## Calculated formation energy and lattice parameter b of crystals of space group Pmmn that contain carbon

Listed below are the formation energy and lattice parameter b of 11 crystals of space group Pmmn that contain carbon, as calculated with PET-OMAD-S in UPET 0.3.1.

\begin{tabular}{lrr}
\hline
crystal & formation energy (eV/atom) & b (Å) \\
\hline
Hf2CN & -1.55 & 4.5431 \\
Ti2CN & -1.50 & 4.2367 \\
Nb3CN2 & -1.02 & 4.3823 \\
Nb2CN & -0.94 & 4.4099 \\
HfTiC2 & -0.92 & 4.4798 \\
ZrTiC2 & -0.87 & 4.5144 \\
Hf2SiC & -0.71 & 5.0545 \\
Ti2SiC & -0.65 & 4.7531 \\
Nb2SiC & -0.42 & 4.7165 \\
RuC2 & 0.51 & 4.2457 \\
OsC2 & 0.95 & 4.1394 \\
\hline
\end{tabular}

In this table, formation energy and lattice parameter b show no clear relation. Averaged over the 3 crystals that contain silicon, the lattice parameter b is 4.8414 Å, against 4.3689 Å for the rest. The largest lattice parameter b in the table belongs to Hf2SiC, at 5.0545 Å, and the smallest to OsC2, at 4.1394 Å.